Table of calculated outward shift of the neighbours, maximum shift of a host atom and defect formation energy: point defects in crystals that contain hafnium

Listed below are the outward shift of the neighbours, maximum shift of a host atom and defect formation energy of 15 point defects in crystals that contain hafnium, as calculated with MACE-MPA-0 in MACE.

```
crystal	crystal structure	defect	mean outward shift of neighbours (Å)	max. shift of a host atom (Å)	defect formation energy (eV)
HfSnO4	Cmmm	Hf-on-Sn antisite, +1.6% biaxial strain in the (100) plane, cell of 24 atoms	0.00	0.010	-5.58
Hf4C3N	Pm-3m	N-on-C antisite, cell of 32 atoms	0.02	0.020	-1.83
HfTi3O8	Cm	Hf-on-Ti antisite (site 3 of 3), cell of 36 atoms	0.08	0.117	-1.49
ZrHfTi2O8	P2	Hf-on-Ti antisite (site 1 of 2), cell of 24 atoms	0.08	0.139	-1.14
Zr3Hf3Al2N2	Amm2	Hf-on-Zr antisite (14-fold site), cell of 30 atoms	-0.02	0.072	0.04
Zr2HfTiO8	P-42m	Ti-on-Zr antisite, cell of 24 atoms	-0.02	0.195	1.73
HfTi7Si8	Pm	Si vacancy (site 3 of 8), cell of 31 atoms	-0.04	0.177	2.16
HfCr2	P6_3/mmc	Cr vacancy (site 1 of 2), cell of 35 atoms	0.07	0.121	2.50
HfTe3	–	Hf vacancy, sheet, cell of 31 atoms	-0.07	0.749	3.55
Zr2HfGeO8	Pm	O vacancy (site 4 of 8), cell of 23 atoms	0.15	0.496	3.68
HfTi2GeO8	Cmm2	O vacancy (site 2 of 4), cell of 23 atoms	0.20	0.299	5.05
Sr2HfSnO6	C2/m	O vacancy (3-fold site), cell of 29 atoms	-0.08	0.376	5.12
ZrHf2TiO8	Pm	O vacancy (site 6 of 8), cell of 23 atoms	0.08	0.211	5.86
BaSrHf2O6	P4/mmm	O vacancy (site 2 of 2), cell of 29 atoms	0.05	0.167	6.51
Zr3HfO8	I-42m	Zr vacancy (site 1 of 2), cell of 23 atoms	0.30	0.315	15.19
```

A broad positive relation between defect formation energy and maximum shift of a host atom is seen: the crystals with a higher defect formation energy mostly show a larger maximum shift of a host atom. One deviation is seen for the O vacancy in BaSrHf2O6 compared with the Hf vacancy in HfTe3: the defect formation energy is higher for the O vacancy in BaSrHf2O6 (6.51 eV) than for the Hf vacancy in HfTe3 (3.55 eV), whereas the maximum shift of a host atom of the O vacancy in BaSrHf2O6 (0.167 Å) is smaller than that of the Hf vacancy in HfTe3 (0.749 Å). Values of the defect formation energy range from -5.58 eV for the Hf-on-Sn antisite in HfSnO4 to 15.19 eV for the Zr vacancy in Zr3HfO8. The energies reported are those of neutral defects, for which atoms are exchanged with the pure elements.